### Band gap and effective electron mass of crystals that contain oxygen

The table covers 9 crystals that contain oxygen. Its columns give the band gap and effective electron mass, as calculated with revPBE in Quantum ESPRESSO. Before the calculations, all structures were relaxed with r2SCAN. The mean atomic mass depends only on the formula. The calculations do not affect it.

```
crystal    structure  band gap (eV)  mean atomic mass (u)  electron mass (mₑ)
TiSiO4         F-43m           4.12                  23.3                 3.8
Na3SbO4        I-43m           2.46                  31.8                 0.4
SnSiO4        P2_1/c           2.31                  35.1                 0.3
SiGeSn2O8       Immm           1.68                  38.8                 0.2
BaSrZr2O6     P4/mmm           3.32                  50.3                 0.5
Li2PbO2         C2/c           2.50                  50.6                 0.6
ZnIn4CdO8      F-43m           1.27                  54.6                 0.2
Na2PbO2         C2/c           2.01                  57.0                 0.7
BaSrHf2O6     P4/mmm           3.83                  67.8                 0.5
```

Most crystals with a larger effective electron mass also show a larger band gap. The tendency does not hold for Na2PbO2 and BaSrZr2O6. The effective electron mass of Na2PbO2 is larger: 0.7 mₑ against 0.5 mₑ. But its band gap is smaller: 2.01 eV against 3.32 eV. The band gaps from revPBE are usually smaller than the measured ones.